For 11 point defects in crystals that contain tin, the change in volume per atom and distance to the site's neighbours are given in the following table. The values were obtained from calculations with PBE in GPAW.

```
crystal    crystal structure                      defect  change in volume (%)  mean distance to neighbours (Å)
Si2Ge3Sn                P3m1   B-doped, cell of 36 atoms                -2.785                            2.181
Cu2ZnSnS4                I-4  Nb-doped, cell of 32 atoms                -0.770                            2.363
Si5GeSn2                P3m1  Al-doped, cell of 32 atoms                 0.148                            2.465
ZrSn3S8                 R-3m                    12.5% Sb                16.788                            2.497
SiGe4Sn3               P-43m                       25% P                -0.892                            2.601
LaCu2Sn2              P4/nmm                    12.5% Sb                -0.134                            2.621
Si3Ge4Sn                P3m1  Bi-doped, cell of 32 atoms                 0.942                            2.721
GeSn                wurtzite                      25% Sb                 7.463                            2.902
SnPbTeS                  R3m  As-doped, cell of 28 atoms                -3.884                            2.995
BaSnO3      cubic perovskite                     12.5% K                -0.198                            3.004
ZnSnTe2                   Pm                      25% Ag                -5.480                            3.349
```

The smallest distance to the site's neighbours in this set, 2.181 Å, belongs to B-doped Si2Ge3Sn, and the largest distance to the site's neighbours, 3.349 Å, belongs to ZnSnTe2 with 25% Ag. If the change in volume per atom and the distance to the site's neighbours of the crystals are compared, no clear pattern is found. For the 4 crystals that contain silicon, the distance to the site's neighbours averages 2.492 Å. The remaining crystals average 2.819 Å.